MACE calculations at the MACE-MPA-0 level were carried out for 12 crystals that contain hafnium, and the resulting mean nearest-neighbour distance and density are tabulated below. The mean atomic mass given in the table is derived from the formula, not from the calculations.

| crystal | mean nearest-neighbour distance (Å) | density (g/cm³) | mean atomic mass (u) |
|---|---|---|---|
| HfCo5NiGe6 (Cmm2) | 2.45 | 9.246 | 74.43 |
| Ba3Hf2TiO9 (P4/mmm) | 2.22 | 7.431 | 64.06 |
| Hf2Ti2C3N (R3m) | 2.21 | 9.279 | 62.84 |
| Sr2HfO4 (I4/mmm) | 2.17 | 6.384 | 59.68 |
| Zr2HfNbO8 (Cmm2) | 2.08 | 6.229 | 48.49 |
| ScHf2NbO8 (Cmm2) | 2.04 | 6.878 | 51.90 |
| BaHfTi2O7 (Imma) | 2.04 | 6.251 | 47.60 |
| Hf5SiN8 (R-3m) | 2.04 | 9.893 | 73.76 |
| Li2HfWO6 (C2) | 2.00 | 6.096 | 47.22 |
| Hf2TiGeO8 (C222) | 1.97 | 6.557 | 50.46 |
| HfTi2SiO8 (C222) | 1.88 | 5.161 | 35.86 |
| HfSi3O8 (Cmmm) | 1.82 | 5.953 | 32.56 |

The mean nearest-neighbour distance ranges from 1.82 Å for HfSi3O8 to 2.45 Å for HfCo5NiGe6. The mean atomic mass is mostly higher where the mean nearest-neighbour distance is larger.

An exception is formed by Sr2HfO4 and Hf5SiN8: the mean nearest-neighbour distance of Sr2HfO4 (2.17 Å) is larger than that of Hf5SiN8 (2.04 Å), yet its mean atomic mass (59.68 u) is lower than that of Hf5SiN8 (73.76 u). Also inconsistent with the tendency are the values for Zr2HfNbO8 and ScHf2NbO8. The mean atomic mass of Zr2HfNbO8 is lower (48.49 u against 51.90 u), even though Zr2HfNbO8 has the larger mean nearest-neighbour distance (2.08 Å against 2.04 Å).